## Table of longitudinal speed of sound, minimum optical phonon frequency, Poisson's ratio and mean nearest-neighbour distance: crystals of space group Pmm2

The longitudinal speed of sound, minimum optical phonon frequency, Poisson's ratio and mean nearest-neighbour distance of 10 crystals of space group Pmm2 were computed in UPET at the PET-OMat-S level and are listed here.

```
crystal     longitudinal speed of sound (km/s)  min. optical phonon at Γ (cm⁻¹)  Poisson's ratio  mean nearest-neighbour distance (Å)
ZrNb3N4                                  7.968                           166.08            0.278                                 2.23
TaWSiC                                   5.359                           107.31            0.314                                 2.32
MnFeNi5Pd                                5.576                           130.61            0.278                                 2.51
Co2NiRh                                  5.351                           126.47            0.243                                 2.52
Al4Ni2IrRu                               5.741                           101.37            0.332                                 2.52
Nb3AlRhMo3                               6.026                           120.92            0.303                                 2.60
AlCu4Ag3                                 4.117                            73.14            0.395                                 2.66
FeCuAuPt                                 3.999                            74.71            0.349                                 2.67
NiAg3                                    3.800                            63.63            0.383                                 2.78
ZnAg2Au                                  3.340                            58.72            0.395                                 2.85
```

Where the minimum optical phonon frequency is higher, the mean nearest-neighbour distance is usually smaller. Compare Co2NiRh with TaWSiC: the minimum optical phonon frequency is 126.47 cm⁻¹ against 107.31 cm⁻¹, while the mean nearest-neighbour distance is 2.52 Å against 2.32 Å, so Co2NiRh has the larger mean nearest-neighbour distance despite the higher minimum optical phonon frequency. The largest mean nearest-neighbour distance in the table belongs to ZnAg2Au, at 2.85 Å, and the smallest to ZrNb3N4, at 2.23 Å.